## Calculated change in volume per atom and distance to the site's neighbours of point defects in crystals that contain nitrogen

The table below gives the change in volume per atom and distance to the site's neighbours of 8 point defects in crystals that contain nitrogen. All values were calculated with MACE-MPA-0+D3(BJ) in MACE 0.3.16.

| crystal | crystal structure | defect | change in volume (%) | mean distance to neighbours (Å) |
|---|---|---|---|---|
| AlIn2N3 | P3m1 | 5.56% C | 0.8 | 2.1037 |
| Sc5AlN6 | P2/m | C-doped, cell of 24 atoms | 1.3 | 2.2437 |
| GaN | zinc blende | O-doped, cell of 32 atoms | 0.7 | 2.0494 |
| Si2N2O | Cmc2_1 | C-doped, cell of 30 atoms | 0.6 | 1.7672 |
| AlBPN | P3m1 | Sn-doped, cell of 36 atoms | 2.0 | 2.1226 |
| SrMg2N2 | P-3m1 | S-doped, cell of 30 atoms | 3.4 | 2.4920 |
| Sc3AlGa2N6 | P3m1 | Hg-doped, cell of 36 atoms | 1.9 | 2.3676 |
| Si3N4 | I-43d | 12.5% O | 0.9 | 1.8330 |

On the whole, a larger distance to the site's neighbours goes together with a larger change in volume per atom in this table. One exception is AlIn2N3 with 5.56% C. Its distance to the site's neighbours is larger than that of Si3N4 with 12.5% O (2.1037 Å against 1.8330 Å), and still its change in volume per atom, at 0.8 %, is smaller than that of Si3N4 with 12.5% O, at 0.9 %.